For 10 crystals that contain tin, the effective electron mass and band gap were calculated with r2SCAN. The program used was VASP 6.6.1. The table below shows the results. Only the mean atomic mass does not come from the calculations. It is computed from the formula. Some of these crystals exist only on paper. Calculations like these do not show which of them can be made.

| crystal | mean atomic mass (u) | electron mass (mₑ) | band gap (eV) |
|---|---|---|---|
| Zn2Sn2SbAsP2 (P1) | 78.35 | 0.1 | 0.5 |
| SiSn2PbO8 (P2) | 50.06 | 0.2 | 1.5 |
| ZrSnS4 (Imma) | 56.36 | 0.3 | 0.7 |
| BaSnF6 (R-3) | 46.25 | 0.6 | 6.3 |
| SiGeSn2O8 (I-4) | 38.84 | 0.2 | 2.4 |
| Ti2SnPb3O9 (Pmm2) | 65.34 | 0.7 | 2.5 |
| HfSnS3O (Cm) | 68.23 | 0.4 | 0.7 |
| MgCdSn2O4 (Pm) | 54.77 | 0.4 | 0.8 |
| SnPbB2O6 (R-3) | 44.35 | 0.5 | 4.0 |
| Si3SnO8 (P1) | 27.58 | 0.9 | 4.4 |

The largest band gap in the table belongs to BaSnF6 (6.3 eV), and the smallest to Zn2Sn2SbAsP2 (0.5 eV). Crystals with a higher mean atomic mass mostly have a smaller band gap. This is a tendency, not a strict rule. BaSnF6 and SiGeSn2O8 do not follow this tendency. BaSnF6 has the higher mean atomic mass (46.25 u against 38.84 u), but its band gap is larger (6.3 eV against 2.4 eV).